## Distance to the site's neighbours, density of states near the Fermi level and change in volume per atom for point defects in crystals that contain gallium

This page collects calculated distance to the site's neighbours, density of states near the Fermi level and change in volume per atom for 15 point defects in crystals that contain gallium. The calculations used PBE as implemented in GPAW.

```
crystal    crystal structure                                             defect  mean distance to neighbours (Å)  DOS within 0.4 eV of the Fermi level (states/eV per atom)  change in volume (%)
Ga2Pt                 I4/mmm  6.25% Zn, −0.8% biaxial strain in the (001) plane                           2.6270                                                       0.39                -0.216
GaMo3                  Pm-3n                         Al-doped, cell of 32 atoms                           2.7728                                                       0.46                 0.012
Ti2AlGa                 Pmmm                                           12.5% Cd                           2.8871                                                       0.83                 0.883
Hf5Ga3              P6_3/mcm                                              5% Nb                           3.2249                                                       0.70                -0.741
Ga                      Cmce    25% Pb, +2.4% biaxial strain in the (100) plane                           2.9947                                                       0.37                18.026
Ga3Sb2As                P3m1                                           12.5% Ge                           2.4855                                                       0.14                -1.904
GaTe               NiAs type                         Zn-doped, cell of 36 atoms                           2.9255                                                       0.30                -0.879
TiGa5Co               P4/mmm                          W-doped, cell of 28 atoms                           2.8902                                                       0.51                -0.158
MnGaGe                P4/nmm                                           12.5% Ti                           2.7191                                                       0.46                 2.569
Ga3Te4                 Fd-3m                                           16.7% Zn                           2.6837                                                       0.27                -1.519
LiGa4Ru               P4/mmm                         Ag-doped, cell of 24 atoms                           2.6998                                                       0.38                 2.307
HfNbGa4                 Pmmm                         Ta-doped, cell of 36 atoms                           2.9718                                                       0.46                 0.060
SrGa2                 P6/mmm                         La-doped, cell of 24 atoms                           3.4260                                                       0.48                -1.417
ZrHfGa3Au                R3m                         Zn-doped, cell of 24 atoms                           2.6180                                                       0.62                -0.279
GaCo               CsCl type                         Cu-doped, cell of 32 atoms                           2.5283                                                       0.60                -0.461
```

Across the table the distance to the site's neighbours ranges from 2.4855 Å for Ga3Sb2As with 12.5% Ge to 3.4260 Å for La-doped SrGa2. The distance to the site's neighbours and the density of states near the Fermi level show no clear relation in this table. Ti2AlGa with 12.5% Cd and W-doped TiGa5Co are almost equal in distance to the site's neighbours, 2.8871 Å and 2.8902 Å, while the density of states near the Fermi level is 0.83 states/eV per atom for Ti2AlGa with 12.5% Cd and 0.51 states/eV per atom for W-doped TiGa5Co.